## Densities of states near the Fermi level for a set of crystals that contain strontium

Here we look at 11 crystals that contain strontium. Their densities of states near the Fermi level were calculated in VASP with TPSS, and the table below shows the results. All calculations start from structures that were relaxed with PBE in a previous step. The column with the mean atomic mass is derived from the formula and does not come from the calculations.

```
crystal              mean atomic mass (u)  DOS within 0.2 eV of the Fermi level (states/eV per atom)
Sr2TiRuO6 (P4/mmm)                     42                                                      0.336
Sr2NbRuO6 (I4/m)                       47                                                      0.319
BaSrRu2O6 (Imm2)                       52                                                      0.297
Sr2Zr2Bi3Cl3 (Amm2)                   109                                                      0.288
Sr2AlCdBi4 (I-4m2)                    144                                                      0.241
Sr2TiTaO6 (P4/mmm)                     50                                                      0.218
Sr2LuVO6 (P4/mmm)                      50                                                      0.176
Sr2ScVO6 (P4/mmm)                      37                                                      0.115
Sr2TaBiO6 (P4/mmm)                     66                                                      0.092
Sr2VGaO6 (P4/mmm)                      39                                                      0.091
Sr2VInO6 (P4/mmm)                      44                                                      0.081
```

The density of states near the Fermi level is highest for Sr2TiRuO6, at 0.336 states/eV per atom, and lowest for Sr2VInO6, at 0.081 states/eV per atom. A plot of the mean atomic mass against the density of states near the Fermi level would show the points scattered without a clear trend. If we split the table into the 3 crystals that contain ruthenium and the remaining ones, the mean density of states near the Fermi level is 0.317 states/eV per atom for the first group and 0.163 states/eV per atom for the second.